The 14 crystals that contain oxygen in the table below were treated with MACE-MPA-0+D3(BJ) in MACE, and their calculated formation energy, maximum zone-centre phonon frequency without LO shift and minimum optical phonon frequency are listed.

| crystal | formation energy (eV/atom) | max. phonon at Γ, no LO shift (cm⁻¹) | min. optical phonon at Γ (cm⁻¹) |
|---|---|---|---|
| Sr2SiO4 (I4/mmm) | −3.10 | 603.5 | 145.54 |
| MgZnGe2O6 (R3) | −2.09 | 669.0 | 135.15 |
| AlGaO3 (Cm) | −2.65 | 768.2 | 121.73 |
| LiAgO (I4/mmm) | −1.13 | 687.6 | 71.06 |
| La2TiPbO6 (R-3) | −3.02 | 631.2 | 67.50 |
| GaIn3Cu4O8 (C2/m) | −1.31 | 628.4 | 57.42 |
| LiCu7O4 (P2/m) | −0.59 | 829.3 | 51.55 |
| Ca2TiSnO6 (P4mm) | −2.84 | 815.8 | −32.21 |
| GeCO4 (C2) | −1.49 | 1757.2 | −35.45 |
| YTaO4 (P-4m2) | −3.27 | 672.4 | −124.80 |
| As4TeSe4O (Cm) | −0.21 | 561.2 | −135.37 |
| YAgSeO (I4_1md) | −1.56 | 477.4 | −199.66 |
| Ca2ZrPbO6 (P4/mmm) | −2.49 | 797.5 | −239.31 |
| SrLaNbZnO6 (F-43m) | −2.84 | 837.2 | −241.38 |

Of the crystals considered, As4TeSe4O has the highest formation energy, at −0.21 eV/atom, whereas YTaO4, at −3.27 eV/atom, has the lowest. Within this set, the formation energy does not vary with the minimum optical phonon frequency in any systematic way. A negative frequency in this table should be read as an imaginary one, and any such mode indicates that the structure is unstable in the form considered.